For 8 crystals that contain zirconium, the band gaps given here were computed at the G0W0@r2SCAN level using VASP 6.6.1. All calculations start from structures relaxed with PBEsol. Of the quantities listed, the mean atomic mass is the one determined by the formula and not by the calculations.

| crystal | structure | band gap (eV) | mean atomic mass (u) |
|---|---|---|---|
| ZrSi5N8 | I-4 | 4.72 | 24.55 |
| ZrSi3O8 | Cmmm | 5.34 | 25.29 |
| ZrMo2O8 | C2/m | 4.59 | 37.37 |
| Ca2Zr2S3O3 | Fmm2 | 2.82 | 40.68 |
| Zr2HfTiO8 | C222 | 4.94 | 44.73 |
| ZrWMoO8 | Cm | 4.64 | 45.36 |
| Ba2ZrTiO6 | Fm-3m | 4.00 | 50.97 |
| ZrW2O8 | C2/m | 4.84 | 53.35 |

The band gaps range from 2.82 eV for Ca2Zr2S3O3 to 5.34 eV for ZrSi3O8. In this set of crystals, the band gap shows no clear dependence on the mean atomic mass.